This table gives the density and mean nearest-neighbour distance of 8 crystals of space group Cmmm. The values are results of calculations with PBEsol in VASP. The column for mean atomic mass is taken from the formula alone, not from the calculations.

| crystal | density (g/cm³) | mean atomic mass (u) | mean nearest-neighbour distance (Å) |
|---|---|---|---|
| TaNb2W3 | 15.41 | 153.0 | 2.7395 |
| HfTa7N8 | 15.26 | 97.3 | 2.1823 |
| Mn2Co3Pt | 11.34 | 80.3 | 2.4309 |
| Al4NiCuPt2 | 9.65 | 77.5 | 2.5498 |
| Al6Ni2CuPt3 | 9.63 | 77.3 | 2.5781 |
| Sr2ZrHfP4 | 5.50 | 71.1 | 2.7468 |
| TiPbS4 | 4.72 | 63.9 | 2.4340 |
| HfNb3S8 | 4.86 | 59.5 | 2.4140 |

At the top of the range lies Sr2ZrHfP4, with a mean nearest-neighbour distance of 2.7468 Å. At the bottom lies HfTa7N8, with 2.1823 Å. In this table, the mean atomic mass and the mean nearest-neighbour distance show no clear relation.